### Calculated band gap, density and mean nearest-neighbour distance of crystals that contain sulfur

We calculated the band gap, density and mean nearest-neighbour distance of 9 crystals that contain sulfur with LDA. The calculations used CP2K. The table gives the results. Mean atomic masses are taken from the formula alone.

| crystal | band gap (eV) | density (g/cm³) | mean atomic mass (u) | mean nearest-neighbour distance (Å) |
|---|---|---|---|---|
| VCuSeS (Pmm2) | 0.0 | 4.940 | 56.4 | 2.267 |
| Hg4Se3S (P-43m) | 0.0 | 8.155 | 133.9 | 2.574 |
| V2SiAs2S2 (P-6m2) | 0.0 | 4.853 | 49.1 | 2.353 |
| In2SeS (R3m) | 0.4 | 5.312 | 85.2 | 2.567 |
| Sn4TeSeS2 (P2/c) | 0.0 | 6.079 | 93.2 | 2.868 |
| Ge3SnTe2S2 (P4/mmm) | 0.0 | 5.752 | 82.0 | 2.812 |
| CuS (zinc blende) | 0.0 | 4.806 | 47.8 | 2.206 |
| YInMoSiS8 (I-4m2) | 0.0 | 3.519 | 48.7 | 2.239 |
| Cd6Te2SeS3 (Pmm2) | 0.4 | 5.509 | 92.1 | 2.589 |

The density largely follows the mean atomic mass. Crystals with a higher mean atomic mass mostly show a higher density. In2SeS and Ge3SnTe2S2 go against this trend. The mean atomic mass of In2SeS is higher (85.2 u against 82.0 u). Yet its density is lower: 5.312 g/cm³ against 5.752 g/cm³. More space per atom makes In2SeS less dense than Ge3SnTe2S2. The volume per atom is 26.625 Å³ for In2SeS and 23.672 Å³ for Ge3SnTe2S2. This more than offsets the heavier atoms of In2SeS. The density is highest for Hg4Se3S, at 8.155 g/cm³, and lowest for YInMoSiS8, at 3.519 g/cm³. The mean density is 5.999 g/cm³ among the 5 crystals that contain selenium and 4.732 g/cm³ among the remaining ones. Band gaps calculated with LDA tend to be too small. With LDA, calculated volumes usually fall slightly below measured ones. The densities are correspondingly slightly high.